The following table gives mean nearest-neighbour distances for 11 crystals of four elements. The values were obtained with PBEsol, as implemented in Quantum ESPRESSO. The mean atomic mass is not a calculated result but follows directly from the formula.

```
crystal,structure,mean atomic mass (u),mean nearest-neighbour distance (Å)
ZrTiSiGe,P2_1/m,59.95,2.5583
Sr2HfSnO6,I4/m,56.84,2.1649
Al2Cd3HgPd2,Pm,100.58,2.6543
Ca2HfVO6,P4/mmm,40.56,2.0714
ZrTaNbRu3,P4mm,111.38,2.7058
CsLaSn2O6,I-42m,60.52,2.2058
NaLaHf2O6,P4/mmm,61.49,2.1946
Ni5Ru3Si2Ge2,P3m1,66.51,2.3976
Al4GaHgSe8,F-43m,72.14,2.5574
TaVCN,P31m,64.48,2.1277
Co2NiRuSi8,R3m,41.86,2.2964
```

ZrTaNbRu3 shows the largest mean nearest-neighbour distance in the table, 2.7058 Å, while Ca2HfVO6 shows the smallest, 2.0714 Å. Crystals with a larger mean nearest-neighbour distance mostly have a higher mean atomic mass as well. Co2NiRuSi8 does not follow this tendency: its mean nearest-neighbour distance is larger than that of TaVCN (2.2964 Å compared with 2.1277 Å), yet its mean atomic mass is lower (41.86 u compared with 64.48 u).